SIESTA calculations at the PBE level gave the defect formation energy and maximum gap near the Fermi level of the 14 hydrogen interstitials listed here.

```
crystal     crystal structure                            defect  defect formation energy (eV)  max. gap near the Fermi level (eV)
PbSb2O6                 P-31m  H interstitial, cell of 28 atoms                           0.4                               1.508
Ga2Se3                     Cc  H interstitial, cell of 31 atoms                           1.1                               0.959
SiC               zinc blende  H interstitial, cell of 33 atoms                           2.7                               1.117
TaNbO5                     Cm  H interstitial, cell of 29 atoms                           0.2                               1.897
Ge3SnO8                  Cmmm  H interstitial, cell of 25 atoms                           0.8                               0.781
Si2CN4                   Aea2  H interstitial, cell of 29 atoms                           2.2                               2.454
Al3GaO6                    R3  H interstitial, cell of 41 atoms                           3.5                               4.065
ZrTi3O8                  C222  H interstitial, cell of 37 atoms                           0.3                               2.551
Cs2LiInBr6              Fm-3m  H interstitial, cell of 31 atoms                           1.1                               1.708
Si5GeC4                   I-4  H interstitial, cell of 41 atoms                           1.9                               0.606
Ga2CdO4                spinel  H interstitial, cell of 29 atoms                           1.4                               1.442
Si3Ge3N8                 Imm2  H interstitial, cell of 29 atoms                           2.7                               1.845
MgGeN2                   R-3m  H interstitial, cell of 29 atoms                           2.5                               2.001
InHF2                  P4/mmm  H interstitial, cell of 33 atoms                           2.1                               0.743
```

The H interstitial in Al3GaO6 has the largest maximum gap near the Fermi level in the table (4.065 eV), and the H interstitial in Si5GeC4 has the smallest (0.606 eV). Across these entries, maximum gap near the Fermi level and defect formation energy vary without a clear connection.

Only neutral defects are considered, and atoms are exchanged with the pure elements in computing their energies.